Below are 10 crystals that contain fluorine with their band gaps. The values come from r2SCAN calculations run in VASP. Relaxation of the structures was done earlier, using PBE+D3(BJ). No calculation lies behind the mean atomic mass. It follows directly from the formula.

\begin{tabular}{lrr}
\hline
crystal & mean atomic mass (u) & band gap (eV) \\
\hline
Li2VF6 (P-3m1) & 19.87 & 0.0 \\
VOF3 (Pnc2) & 24.79 & 2.4 \\
VF4 (Cmmm) & 25.39 & 1.6 \\
HfTiF8 (P2) & 37.83 & 5.1 \\
BiAsF10 (P4/m) & 39.49 & 2.7 \\
TaAsF8 (Cmmm) & 40.79 & 3.0 \\
CuSbCl2F2 (Pmn2\_1) & 49.03 & 1.1 \\
TaBiF8 (Cmmm) & 54.19 & 3.4 \\
VSbAs2F2 (P-6m2) & 60.09 & 0.0 \\
CuSbBr2F2 (Pmn2\_1) & 63.85 & 1.0 \\
\hline
\end{tabular}

The mean atomic mass and the band gap show no clear relation in this table. Of the crystals listed, 3 contain antimony. Their mean band gap is 0.7 eV, while the remaining crystals average 2.6 eV.

These results say nothing about whether each crystal can actually be made. Some are known only from calculations.